## Crystals that contain titanium compared by density and density of states near the Fermi level

Calculated with rSCAN in VASP, the density and density of states near the Fermi level of 13 crystals that contain titanium are collected in the table below. The column for mean atomic mass follows from each formula and is not an output of the calculations.

| crystal | mean atomic mass (u) | density (g/cm³) | DOS within 0.2 eV of the Fermi level (states/eV per atom) |
|---|---|---|---|
| Ti2SiN (R3m) | 34.46 | 4.7 | 0.29 |
| ZrTiN2 (P-6m2) | 41.78 | 6.4 | 0.28 |
| TiNbN2 (C2/m) | 42.20 | 6.8 | 0.41 |
| TiNbN2 (Pmm2) | 42.20 | 6.8 | 0.59 |
| TiMoN2 (P-6m2) | 42.96 | 7.3 | 0.29 |
| Ti2GaN (R3m) | 44.87 | 5.8 | 0.44 |
| Ti3GeSnC3 (P4/mmm) | 46.37 | 6.1 | 0.23 |
| TiWO4 (I-4m2) | 49.28 | 7.5 | 0.30 |
| HfTi2Ni2Si3 (Pm) | 59.48 | 6.9 | 0.91 |
| TiRuSb (half-Heusler) | 90.23 | 7.8 | 1.39 |
| TiTaMo6 (P4/mmm) | 100.56 | 10.5 | 0.55 |
| TiW2 (I4/mmm) | 138.52 | 14.6 | 0.91 |
| TiTa2W (Heusler) | 148.40 | 14.5 | 1.40 |

- Of all entries, TiTa2W has the highest density of states near the Fermi level at 1.40 states/eV per atom, while Ti3GeSnC3 has the lowest at 0.23 states/eV per atom.
- Crystals with a higher density of states near the Fermi level mostly have a higher mean atomic mass as well, though not in every case.
- Against the tendency, TiNbN2 (Pmm2) shows a higher density of states near the Fermi level than TiWO4 (0.59 states/eV per atom vs. 0.30 states/eV per atom), while its mean atomic mass is lower (42.20 u vs. 49.28 u).
- Another departure from the trend involves TiNbN2 (C2/m) and Ti3GeSnC3. Although the density of states near the Fermi level of TiNbN2 (C2/m) is higher (0.41 states/eV per atom versus 0.23 states/eV per atom), its mean atomic mass of 42.20 u is lower than the value of 46.37 u for Ti3GeSnC3.
- Mean density of states near the Fermi level: 0.38 states/eV per atom for the 6 crystals that contain nitrogen, 0.81 states/eV per atom for all others.